# Results for crystals that contain antimony: shear modulus, Poisson's ratio and maximum zone-centre phonon frequency without LO shift

The shear modulus, Poisson's ratio and maximum zone-centre phonon frequency without LO shift shown here for 8 crystals that contain antimony come from PET-OMat-S calculations run in UPET 0.3.1.

```
crystal	structure	shear modulus (GPa)	Poisson's ratio	max. phonon at Γ, no LO shift (cm⁻¹)
GaB3Sb2AsP	Pm	62	0.225	618.9
Pd7Sb	Fm-3m	38	0.383	210.8
Ga6SbAs5	Cm	35	0.234	251.7
Mn2PbSb	P-6m2	30	0.267	207.8
AlSb	zinc blende	28	0.260	304.5
AlGa2InSb4	Amm2	24	0.263	296.8
AlIn2Sb3	I-4m2	20	0.282	292.9
Cs3KAg2Sb2	Pm	5	0.323	176.3
```

The highest maximum zone-centre phonon frequency without LO shift in the table belongs to GaB3Sb2AsP (618.9 cm⁻¹), the lowest to Cs3KAg2Sb2 (176.3 cm⁻¹). The table shows a tendency for a higher maximum zone-centre phonon frequency without LO shift to go along with a lower Poisson's ratio.

AlGa2InSb4 and Ga6SbAs5 go against this tendency. The maximum zone-centre phonon frequency without LO shift of AlGa2InSb4 is higher (296.8 cm⁻¹ against 251.7 cm⁻¹), but its Poisson's ratio is higher (0.263 against 0.234). With almost equal maximum zone-centre phonon frequency without LO shift (210.8 cm⁻¹ for Pd7Sb, 207.8 cm⁻¹ for Mn2PbSb), the two still differ clearly in Poisson's ratio: 0.383 and 0.267. The 3 crystals that contain gallium have a mean maximum zone-centre phonon frequency without LO shift of 389.1 cm⁻¹, the others one of 238.5 cm⁻¹.